We tabulate the ionisation energy and band gap for 14 films with (11-20) faces that contain phosphorus. Every entry was calculated. The method is PBE, and the program is Quantum ESPRESSO. A separate relaxation with PBEsol gave the crystal structures.

```
crystal          crystal structure                    film  ionisation energy (eV)  band gap (eV)
In2SbP(11-20)                  R3m                   8.8 Å                     4.8           0.94
GaAlP2(11-20)                    –   8 Å, P at the surface                     5.6           1.29
GaBP2(11-20)                  P3m1                   7.0 Å                     5.2           0.94
InBP2(11-20)                   R3m                   7.3 Å                     5.0           0.58
AlInAsP(11-20)                 R3m                   8.1 Å                     5.3           1.30
Al4InP5(11-20)                 R3m                   7.8 Å                     5.7           1.37
Ga3SbAsP(11-20)               P3m1                   8.1 Å                     4.8           0.87
AgBiPI(11-20)                  R3m                   8.1 Å                     4.9           0.74
In2AsP(11-20)                 P3m1                   8.4 Å                     5.2           1.32
GeSnPCl(11-20)                 R3m                   7.8 Å                     4.6           0.48
AlGaAsP(11-20)                   –  8 Å, As at the surface                     5.2           1.06
AlGaPN(11-20)                    –   8 Å, N at the surface                     4.9           0.19
Al2InP3(11-20)                P3m1                   7.9 Å                     5.6           1.40
TlSbPBr(11-20)                 R3m                   7.9 Å                     4.2           1.13
```

- Al4InP5(11-20) has the highest ionisation energy in the table, at 5.7 eV. TlSbPBr(11-20) has the lowest, at 4.2 eV.
- Crystals with a higher ionisation energy mostly have a larger band gap as well. This is a tendency, not a strict rule.
- Compare InBP2(11-20) with TlSbPBr(11-20). The ionisation energy is higher for InBP2(11-20), at 5.0 eV against 4.2 eV. The band gap of InBP2(11-20), 0.58 eV, is nevertheless smaller than that of TlSbPBr(11-20), 1.13 eV.